Degree of spin polarisation near the Fermi level and maximum atomic spin moment of crystals of four elements

All values in the table are calculated results: the degree of spin polarisation near the Fermi level and maximum atomic spin moment of 7 crystals of four elements, obtained with PBEsol in PySCF.

```
crystal     structure  degree of spin polarisation (%)  max. spin moment of an atom (μB)
Al5Cu2IrRu       Pmm2                               21                              0.62
TiAl2BiO6      P4/mmm                              100                              1.17
Ba2TaVO6       P4/mmm                               65                              1.80
SrFeCO2        P4/mmm                                2                              2.27
CrCoBi2O6        P4mm                               80                              2.71
Cr3PtTe3Se       P3m1                               50                              3.77
SmTi2AlN       P4/mmm                               56                              5.76
```

SmTi2AlN comes out with the largest maximum atomic spin moment in the table, 5.76 μB, while Al5Cu2IrRu has the smallest, 0.62 μB. In this table we could not see any clear relation between the maximum atomic spin moment and the degree of spin polarisation near the Fermi level.